### Crystals of two elements: degree of spin polarisation near the Fermi level and density of states near the Fermi level

What we had here were 11 crystals of two elements, and for each of them we calculated the degree of spin polarisation near the Fermi level and density of states near the Fermi level with HSE06, using VASP 6.6.1. Before any of this, the crystal structures had been relaxed with PBEsol.

```json
[
  {"crystal": "GdZn", "structure": "CsCl type", "degree of spin polarisation (%)": 14.83, "DOS within 0.2 eV of the Fermi level (states/eV per atom)": 0.45},
  {"crystal": "FePt", "structure": "P4/mmm", "degree of spin polarisation (%)": 43.32, "DOS within 0.2 eV of the Fermi level (states/eV per atom)": 0.36},
  {"crystal": "MnGe", "structure": "P2_13", "degree of spin polarisation (%)": 7.94, "DOS within 0.2 eV of the Fermi level (states/eV per atom)": 0.36},
  {"crystal": "AlCo3", "structure": "Cu3Au type", "degree of spin polarisation (%)": 5.31, "DOS within 0.2 eV of the Fermi level (states/eV per atom)": 0.25},
  {"crystal": "FeCu", "structure": "P4/mmm", "degree of spin polarisation (%)": 30.75, "DOS within 0.2 eV of the Fermi level (states/eV per atom)": 0.29},
  {"crystal": "FeCo3", "structure": "Cu3Au type", "degree of spin polarisation (%)": 52.35, "DOS within 0.2 eV of the Fermi level (states/eV per atom)": 0.35},
  {"crystal": "Fe3N", "structure": "P-6m2", "degree of spin polarisation (%)": 66.37, "DOS within 0.2 eV of the Fermi level (states/eV per atom)": 0.33},
  {"crystal": "YCo2", "structure": "cubic Laves", "degree of spin polarisation (%)": 45.86, "DOS within 0.2 eV of the Fermi level (states/eV per atom)": 0.37},
  {"crystal": "MnCd2", "structure": "P4/mmm", "degree of spin polarisation (%)": 33.77, "DOS within 0.2 eV of the Fermi level (states/eV per atom)": 0.37},
  {"crystal": "MnSe", "structure": "NiAs type", "degree of spin polarisation (%)": 24.87, "DOS within 0.2 eV of the Fermi level (states/eV per atom)": 0.11},
  {"crystal": "CoPt3", "structure": "Cu3Au type", "degree of spin polarisation (%)": 11.94, "DOS within 0.2 eV of the Fermi level (states/eV per atom)": 0.44}
]
```

We looked for a link between density of states near the Fermi level and degree of spin polarisation near the Fermi level and, for these crystals, did not find a clear one. Of all the crystals, GdZn had the highest density of states near the Fermi level, 0.45 states/eV per atom, and MnSe had the lowest density of states near the Fermi level, 0.11 states/eV per atom.